Computed volume per atom and band gap on the k-point mesh for a set of crystals of space group I4/mmm that contain oxygen

We calculate the volume per atom and band gap on the k-point mesh of 6 crystals of space group I4/mmm that contain oxygen with PBE+U, using VASP 6.6.1, and collect the results in the table below. Gaps under 0.1 eV are given as zero.

| crystal | volume per atom (Å³) | gap on the k-point mesh (eV) |
|---|---|---|
| Ba3Fe2O6 | 15.99 | 1.64 |
| SrGd2Sc2O7 | 13.93 | 3.46 |
| Sr2Ca2V3O10 | 12.47 | 0.37 |
| Lu3Mn2O7 | 12.13 | 0.00 |
| Ca4Cr3O10 | 11.57 | 0.00 |
| Sm4Co2NiO10 | 11.47 | 0.00 |

Sort the table by volume per atom, and the band gap on the k-point mesh mostly increases along with it. The tendency breaks for Ba3Fe2O6 and SrGd2Sc2O7. With 15.99 Å³ against 13.93 Å³, the volume per atom of Ba3Fe2O6 is larger, yet its band gap on the k-point mesh (1.64 eV) is smaller than that of SrGd2Sc2O7 (3.46 eV).

Not every crystal here is known to exist. Calculations of this kind do not show which ones can be made.